We calculated longitudinal speed of sound and lattice parameter c for 8 crystals of space group Pmm2 that contain lead. All values come from SevenNet-l3i5 calculations carried out in SevenNet.

\begin{tabular}{lrr}
\hline
crystal & longitudinal speed of sound (km/s) & c (Å) \\
\hline
HfTi2Pb3O9 & 3.5 & 4.420 \\
Ti2SnPb3O9 & 3.7 & 4.914 \\
TaAlPb2O6 & 5.6 & 3.982 \\
CdAg2Pb & 2.5 & 5.465 \\
Ge7Pb & 3.7 & 5.960 \\
SrZr2PbO6 & 5.4 & 4.308 \\
BaSn2PbO6 & 5.4 & 4.180 \\
SrTi2PbO6 & 4.2 & 4.764 \\
\hline
\end{tabular}

As a rule, though not without exceptions, the lattice parameter c is smaller for crystals whose longitudinal speed of sound is higher. The comparison of Ti2SnPb3O9 with HfTi2Pb3O9 runs against the tendency: the longitudinal speed of sound of Ti2SnPb3O9 is higher (3.7 km/s against 3.5 km/s), whereas its lattice parameter c is larger (4.914 Å against 4.420 Å). The highest longitudinal speed of sound in the table belongs to TaAlPb2O6 (5.6 km/s), the lowest to CdAg2Pb (2.5 km/s).